Point defects in crystals that contain germanium and their change in volume per atom and distance to the site's neighbours

The table below lists the change in volume per atom and distance to the site's neighbours of 11 point defects in crystals that contain germanium, calculated with MACE-MPA-0 in MACE 0.3.16.

```json
[
  {"crystal": "TiSi2GeO8", "crystal structure": "Immm", "defect": "N-doped, cell of 36 atoms", "change in volume (%)": 0.455, "mean distance to neighbours (Å)": 1.8283},
  {"crystal": "Ge3C", "crystal structure": "C2/m", "defect": "3.33% Sb", "change in volume (%)": 1.576, "mean distance to neighbours (Å)": 2.2484},
  {"crystal": "BaGeB2O6", "crystal structure": "R-3", "defect": "25% Al", "change in volume (%)": 4.728, "mean distance to neighbours (Å)": 1.7847},
  {"crystal": "ThGe2", "crystal structure": "Cmmm", "defect": "10% Ba", "change in volume (%)": 2.088, "mean distance to neighbours (Å)": 3.2772},
  {"crystal": "Al6Ge5", "crystal structure": "R-3c", "defect": "Si-doped, cell of 66 atoms", "change in volume (%)": -0.180, "mean distance to neighbours (Å)": 2.5863},
  {"crystal": "Si4Ge3C", "crystal structure": "P-43m", "defect": "As-doped, cell of 32 atoms", "change in volume (%)": -0.071, "mean distance to neighbours (Å)": 2.4501},
  {"crystal": "MnNiGe", "crystal structure": "P6_3/mmc", "defect": "25% Au", "change in volume (%)": 10.317, "mean distance to neighbours (Å)": 2.9263},
  {"crystal": "Ge3N4", "crystal structure": "P6_3/m", "defect": "Cu-doped, cell of 42 atoms", "change in volume (%)": 1.139, "mean distance to neighbours (Å)": 1.9229},
  {"crystal": "Hf3Ge2", "crystal structure": "P4/mbm", "defect": "Ti-doped, cell of 30 atoms", "change in volume (%)": -0.676, "mean distance to neighbours (Å)": 2.7455},
  {"crystal": "Ta6SiGe", "crystal structure": "Pm-3", "defect": "Al-doped, cell of 32 atoms", "change in volume (%)": 0.772, "mean distance to neighbours (Å)": 2.8659},
  {"crystal": "ZrGeO4", "crystal structure": "I4_1/a", "defect": "Ta-doped, cell of 24 atoms", "change in volume (%)": -2.336, "mean distance to neighbours (Å)": 2.1426}
]
```

There is no clear tendency between change in volume per atom and distance to the site's neighbours among these crystals. Start with the extremes: the change in volume per atom is largest for MnNiGe with 25% Au, at 10.317 %, and smallest for Ta-doped ZrGeO4, at -2.336 %.